This entry records calculated mean nearest-neighbour distance and layer spacing for 8 sheets that contain hafnium. All values were obtained with PET-OMat-S+D3(BJ) as implemented in UPET 0.3.1.

| crystal | form | mean nearest-neighbour distance (Å) | layer spacing (Å) |
|---|---|---|---|
| ZrHf2Se6 | 2 layers | 2.671 | 6.079 |
| HfSe2 | turned 180°, Se over Hf | 2.670 | 6.177 |
| Hf2TeSeS2 | 2 layers | 2.614 | 6.217 |
| ZrHfSe2S2 | 2 layers | 2.585 | 5.920 |
| HfSnSe2S2 | 2 layers | 2.582 | 5.984 |
| HfSn3S8 | 2 layers | 2.566 | 5.860 |
| ZrHf2S6 | 2 layers | 2.541 | 5.741 |
| HfS2 | 2 layers | 2.539 | 5.750 |

Hf2TeSeS2 shows the largest layer spacing, 6.217 Å, whereas ZrHf2S6 shows the smallest, 5.741 Å. There is a general tendency for the layer spacing to be larger in crystals whose mean nearest-neighbour distance is larger. Comparing ZrHf2Se6 with Hf2TeSeS2 gives a counterexample. The mean nearest-neighbour distance is larger for ZrHf2Se6 (2.671 Å against 2.614 Å), while the layer spacing is smaller (6.079 Å against 6.217 Å). The mean layer spacing is 6.075 Å among the 5 crystals that contain selenium and 5.784 Å among those that do not.